Below are formation energy and density for 9 crystals that contain lithium. The values come from PET-MAD-S 1.6 calculations run in UPET 0.3.1. No calculation went into the mean atomic mass. It is taken from the formula.

| crystal | mean atomic mass (u) | formation energy (eV/atom) | density (g/cm³) |
|---|---|---|---|
| SrLi2Ta2Se7 (I4/mmm) | 85 | −1.064 | 6.145 |
| Li2CuBr3 (P-3m1) | 53 | −1.315 | 4.392 |
| LiMgSn (half-Heusler) | 50 | −0.109 | 3.765 |
| Li3La (Fm-3m) | 40 | 0.123 | 2.611 |
| Li3Ag2F5 (Immm) | 33 | −2.343 | 5.210 |
| Li3NbS4 (P-43m) | 30 | −1.325 | 1.791 |
| Na2Li (P-3m1) | 18 | 0.037 | 0.900 |
| Li3Al (I4/mmm) | 12 | −0.081 | 1.168 |
| NaLi5 (P-3m1) | 10 | 0.027 | 0.666 |

Of all entries, SrLi2Ta2Se7 shows the highest density (6.145 g/cm³) and NaLi5 the lowest (0.666 g/cm³). Mean atomic mass and density tend to rise together. A higher mean atomic mass usually comes with a higher density. The tendency does not always hold. For LiMgSn, the mean atomic mass is higher than for Li3Ag2F5 (50 u against 33 u), and still its density is lower (3.765 g/cm³ against 5.210 g/cm³). Volume per atom decides it. For LiMgSn it is 22.0 Å³, for Li3Ag2F5 only 10.6 Å³. Because density is mean atomic mass over volume per atom, LiMgSn ends up less dense than Li3Ag2F5 in spite of its heavier atoms.